## Table of elastic constant C11, elastic constant C12 and density of states near the Fermi level, crystals of two elements

For 10 crystals of two elements I calculated elastic constant C11, elastic constant C12 and density of states near the Fermi level with vdW-DF-C09. The runs were done in SIESTA 5.4.2, and the results are in the table.

```
crystal,structure,C11 (GPa),C12 (GPa),DOS within 0.2 eV of the Fermi level (states/eV per atom)
RuW,WC type,508.08,284.92,0.8
RhW,WC type,444.09,294.54,0.8
FeNi3,Cu3Au type,302.00,183.01,0.7
Fe3Si,Cu3Au type,269.20,215.01,0.9
HfCd2,cubic Laves,178.72,77.45,1.3
TiS2,CdI2 type,151.74,31.16,0.2
LaAu,CsCl type,93.84,74.68,0.9
PdPb2,I4/mmm,92.69,53.98,0.6
Cd2Si,antifluorite,89.32,54.67,0.2
AgPb,CsCl type,76.20,67.61,0.3
```

There is a positive tendency between elastic constant C12 and elastic constant C11. Where the elastic constant C12 is higher, the elastic constant C11 is mostly higher too. The tendency breaks for AgPb and TiS2. Although the elastic constant C12 of AgPb (67.61 GPa) is higher than that of TiS2 (31.16 GPa), the elastic constant C11 of AgPb (76.20 GPa) is lower than that of TiS2 (151.74 GPa). Of all entries, RuW has the highest elastic constant C11, at 508.08 GPa. AgPb has the lowest, at 76.20 GPa.